The table below lists the calculated volume per atom and elastic constant C11 of 15 crystals of space group Fm-3m. All values were obtained with PBE in GPAW 26.7.0. Because PBE usually overestimates volumes slightly, the densities derived from it are slightly too low.

```
crystal    volume per atom (Å³)  C11 (GPa)
Sr3In                    40.594      21.73
Li3Ag                    16.940      28.21
Rb2SeBr6                 35.523      14.78
Cs2TaCl6                 32.942      13.95
Rb2NaYF6                 18.150      65.11
Ba2LaNbO6                16.726     238.31
CaV2O6                   11.683     373.31
Sr7Ca                    53.064      15.91
K2NaYF6                  17.478      72.58
Ba2TiPbO6                14.553     236.98
GaFe3                    12.072     148.03
Sr2MgWO6                 12.758     233.74
Li3As                    14.568      57.38
Cs2NaYF6                 19.366      48.50
Na6CdCl8                 24.507      38.48
```

The elastic constant C11 ranges from 13.95 GPa for Cs2TaCl6 up to 373.31 GPa for CaV2O6. There is a broad tendency for the elastic constant C11 to be lower in crystals whose volume per atom is larger. Compare Ba2LaNbO6 with GaFe3. The volume per atom is larger for Ba2LaNbO6 (16.726 Å³ against 12.072 Å³), but the elastic constant C11 of Ba2LaNbO6 is higher (238.31 GPa against 148.03 GPa). Ba2TiPbO6 and Li3As have nearly the same volume per atom (14.553 Å³ and 14.568 Å³), but their elastic constant C11 differs clearly, at 236.98 GPa and 57.38 GPa. Along K2NaYF6 72.58 GPa, Rb2NaYF6 65.11 GPa, Cs2NaYF6 48.50 GPa, a series in which a single element moves down its group, the elastic constant C11 decreases step by step.